### Calculated effective hole mass, minimum direct gap and effective electron mass of single layers

This table gives the effective hole mass, minimum direct gap and effective electron mass of 7 single layers. The values come from LDA calculations run in Quantum ESPRESSO. Before these calculations, all structures were relaxed with r2SCAN.

```
crystal  hole mass (mₑ)  minimum direct gap (eV)  electron mass (mₑ)
SiPH6F             3.54                     5.01                0.48
GePH6F             3.54                     4.41                0.50
PH6CF              2.95                     4.54                0.82
ZrSn3S8            0.35                     1.06                0.36
HfSn3S8            0.35                     1.13                0.33
Al2TeSe            0.23                     1.77                0.39
In2TeSe            0.22                     1.01                0.16
```

Crystals with a larger effective electron mass mostly have a larger minimum direct gap as well. This is a tendency, and exceptions occur. GePH6F and SiPH6F form an exception. The effective electron mass of GePH6F is 0.50 mₑ, against 0.48 mₑ for SiPH6F. The minimum direct gap of GePH6F is 4.41 eV, which is smaller than the 5.01 eV of SiPH6F. The mean minimum direct gap is 4.65 eV for the 3 crystals that contain fluorine. It is 1.24 eV for the remaining crystals. Among these crystals, the minimum direct gap is largest for SiPH6F (5.01 eV). It is smallest for In2TeSe (1.01 eV).